Using GPAW with LDA, I obtained maximum atomic spin moment and maximum gap near the Fermi level for 6 point defects in crystals that contain barium. These are listed in the table.

| crystal | crystal structure | defect | max. spin moment of an atom (μB) | max. gap near the Fermi level (eV) |
|---|---|---|---|---|
| Ba3TiO5 | I4/mcm | Ba vacancy (10-fold site), cell of 35 atoms | 0.27 | 3.3 |
| BaSrCuBrO2 | R3m | K-doped, cell of 24 atoms | 0.15 | 2.6 |
| BaSrTi2O6 | Cm | Ti vacancy (site 1 of 2), cell of 29 atoms | 0.45 | 1.7 |
| BaCaCl2F2 | P4mm | Se-doped, cell of 24 atoms | 0.30 | 2.8 |
| BaAu2O4 | I4_1/a | Ba vacancy, cell of 27 atoms | 0.10 | 1.4 |
| Ba2CaMoO6 | I4/m | 16.7% F | 0.68 | 2.3 |

The largest maximum gap near the Fermi level in the table belongs to the Ba vacancy in Ba3TiO5 (3.3 eV), the smallest to the Ba vacancy in BaAu2O4 (1.4 eV). I see no clear relation between the maximum gap near the Fermi level and the maximum atomic spin moment in this table.